Lattice parameter c and density for a set of crystals of space group P1 that contain chlorine

Below are lattice parameter c and density of 6 crystals of space group P1 that contain chlorine, calculated with r2SCAN using VASP.

| crystal | c (Å) | density (g/cm³) |
|---|---|---|
| La2B4BrClO8 | 8.334 | 4.239 |
| Rb2Au2I3Cl3 | 8.324 | 4.835 |
| Rb2Au2ICl5 | 7.974 | 4.581 |
| Cs3P2Br4Cl5 | 9.151 | 3.516 |
| Mg3ZnCl8 | 8.020 | 2.128 |
| MgZn3Cl8 | 7.814 | 2.688 |

Of all entries, Cs3P2Br4Cl5 has the largest lattice parameter c (9.151 Å) and MgZn3Cl8 the smallest (7.814 Å). Across these crystals, knowing the density says little about the lattice parameter c.

Some of these crystals exist only on paper, and calculations like these cannot show which ones can be made.